The table lists 15 crystals that contain yttrium with their formation energy, minimum direct gap and mean nearest-neighbour distance, calculated with r2SCAN in the unnamed plane-wave code.

| crystal | structure | formation energy (eV/atom) | minimum direct gap (eV) | mean nearest-neighbour distance (Å) |
|---|---|---|---|---|
| RbYTe2 | P6_3/mmc | -1.6736 | 2.506 | 3.2482 |
| YNbSiGeSe8 | I-4m2 | -0.7089 | 0.377 | 2.3982 |
| YIn3N4 | Cmmm | -0.4377 | 0.278 | 2.3327 |
| Y3Sc4N7 | R3m | -2.0441 | 1.075 | 2.3244 |
| Y3Sc2GaN6 | C2/m | -1.6299 | 0.911 | 2.2561 |
| YSc2AlN4 | R3m | -1.8165 | 1.750 | 2.2256 |
| YSc4N5 | I4/m | -2.1056 | 1.001 | 2.2223 |
| LaYSc8Ga2N12 | C2/m | -1.6033 | 0.352 | 2.2206 |
| YAl3In2N6 | P3m1 | -0.8222 | 2.060 | 2.1723 |
| Y2ScAlO6 | P4/mmm | -3.4134 | 2.929 | 2.0306 |
| KYNiO3 | Imm2 | -2.1811 | 0.796 | 2.0304 |
| La2YAl3O9 | P4/mmm | -3.5838 | 4.083 | 2.0213 |
| Y2AlGaN4 | P3m1 | -1.1981 | 2.044 | 2.0009 |
| YTaO4 | Pmn2_1 | -3.3461 | 5.121 | 1.9405 |
| Y2SiGeO7 | Cm | -3.1701 | 5.148 | 1.7785 |

- Of all entries, Y2SiGeO7 has the largest minimum direct gap (5.148 eV) and YIn3N4 has the smallest (0.278 eV).
- Comparing any two crystals, the one with the higher formation energy usually has the smaller minimum direct gap.
- The tendency does not hold for YAl3In2N6 and KYNiO3. Although YAl3In2N6 has the higher formation energy, -0.8222 eV/atom compared with -2.1811 eV/atom, its minimum direct gap of 2.060 eV is larger than the 0.796 eV of KYNiO3.
- Of the crystals listed, 5 contain oxygen. Their mean minimum direct gap is 3.615 eV, compared with 1.235 eV for the others.